Results for crystals of the CdI2 type that contain platinum: density of states near the Fermi level, lattice parameter c and density

The following table gives the density of states near the Fermi level, lattice parameter c and density of 7 crystals of the CdI2 type that contain platinum. Every value in it was calculated with r2SCAN in the unnamed code.

```json
[
  {"crystal": "Ag2Pt", "DOS within 0.2 eV of the Fermi level (states/eV per atom)": 0.34, "c (Å)": 7.123, "density (g/cm³)": 13.935},
  {"crystal": "PtRu2", "DOS within 0.2 eV of the Fermi level (states/eV per atom)": 0.99, "c (Å)": 6.686, "density (g/cm³)": 15.539},
  {"crystal": "Al2Pt", "DOS within 0.2 eV of the Fermi level (states/eV per atom)": 0.32, "c (Å)": 6.204, "density (g/cm³)": 9.001},
  {"crystal": "CuPt2", "DOS within 0.2 eV of the Fermi level (states/eV per atom)": 0.92, "c (Å)": 6.613, "density (g/cm³)": 17.689},
  {"crystal": "PtBi2", "DOS within 0.2 eV of the Fermi level (states/eV per atom)": 0.57, "c (Å)": 5.525, "density (g/cm³)": 12.259},
  {"crystal": "PtTe2", "DOS within 0.2 eV of the Fermi level (states/eV per atom)": 0.36, "c (Å)": 5.517, "density (g/cm³)": 9.558},
  {"crystal": "Cu2Pt", "DOS within 0.2 eV of the Fermi level (states/eV per atom)": 0.34, "c (Å)": 6.300, "density (g/cm³)": 13.706}
]
```

If I compare two crystals from the table, the one with the higher density more often than not has the higher density of states near the Fermi level. Not every pair fits. For Ag2Pt and PtBi2 the density is 13.935 g/cm³ and 12.259 g/cm³, the density of states near the Fermi level 0.34 states/eV per atom and 0.57 states/eV per atom, so Ag2Pt has the lower density of states near the Fermi level in spite of its higher density. The density of states near the Fermi level ranges from 0.32 states/eV per atom for Al2Pt up to 0.99 states/eV per atom for PtRu2.